# The density of states near the Fermi level, maximum shift of a host atom and outward shift of the neighbours of point defects in crystals that contain selenium

Here we look at 7 point defects in crystals that contain selenium. For each one, the table gives the density of states near the Fermi level, maximum shift of a host atom and outward shift of the neighbours as calculated with GFN1-xTB using tblite.

```
crystal	crystal structure	defect	DOS within 0.4 eV of the Fermi level (states/eV per atom)	max. shift of a host atom (Å)	mean outward shift of neighbours (Å)
Zr2CuSe4	spinel	Zr vacancy, cell of 27 atoms	0.406	0.26	0.0
PtSe2	CdI2 type	Se vacancy, +1.6% biaxial strain in the (0001) plane, cell of 26 atoms	0.469	0.37	-0.4
TaMo3Se8	–	Se vacancy (site 4 of 4), sheet, cell of 35 atoms	0.432	0.28	-0.1
NbWSeS3	–	Nb vacancy, sheet, cell of 35 atoms	0.559	0.14	0.0
Ti2SeS	Imm2	S vacancy, cell of 31 atoms	2.829	0.57	-0.2
TaWMo2Se8	Pmm2	Se vacancy (site 1 of 4), cell of 23 atoms	0.318	0.38	-0.3
NbWSe2S2	–	Se vacancy (next to 2 Nb and 1 W), sheet, cell of 35 atoms	0.513	0.27	-0.1
```

Next, compare maximum shift of a host atom and outward shift of the neighbours. In this table, a larger maximum shift of a host atom usually goes along with a smaller outward shift of the neighbours. Looking closely, the S vacancy in Ti2SeS and the Se vacancy in PtSe2 do not fit the pattern. The maximum shift of a host atom is 0.57 Å for the S vacancy in Ti2SeS and 0.37 Å for the Se vacancy in PtSe2, while the outward shift of the neighbours is -0.2 Å for the S vacancy in Ti2SeS and -0.4 Å for the Se vacancy in PtSe2, so the outward shift of the neighbours of the S vacancy in Ti2SeS is larger. A quick scan shows that the maximum shift of a host atom ranges from 0.14 Å for the Nb vacancy in NbWSeS3 up to 0.57 Å for the S vacancy in Ti2SeS.